Results for crystals that contain oxygen: longitudinal speed of sound, Poisson's ratio and minimum direct gap

The values in this table come from WC calculations in SIESTA and cover the longitudinal speed of sound, Poisson's ratio and minimum direct gap of 7 crystals that contain oxygen.

| crystal | longitudinal speed of sound (km/s) | Poisson's ratio | minimum direct gap (eV) |
|---|---|---|---|
| BaLi2O2 (I4_1/amd) | 5.2 | 0.299 | 2.6 |
| Zn3CdO4 (Amm2) | 5.4 | 0.411 | 0.4 |
| Ba2ZrPbO6 (P4/mmm) | 5.9 | 0.249 | 1.4 |
| BaSrHf2O6 (Fm-3m) | 6.4 | 0.240 | 3.6 |
| Ba2ZrSnO6 (Fm-3m) | 6.5 | 0.242 | 3.8 |
| KNbO3 (R3m) | 6.9 | 0.323 | 2.7 |
| ZrO2 (P4_2/nmc) | 7.2 | 0.310 | 4.0 |

ZrO2 has the largest minimum direct gap in the table, at 4.0 eV, and Zn3CdO4 the smallest, at 0.4 eV. Where the minimum direct gap is larger, the longitudinal speed of sound is mostly higher too. BaLi2O2 departs from this tendency: its minimum direct gap is larger than that of Zn3CdO4 (2.6 eV against 0.4 eV), yet its longitudinal speed of sound is lower (5.2 km/s against 5.4 km/s). Whether each of these crystals can actually be made lies outside what such calculations show, and some exist only on paper.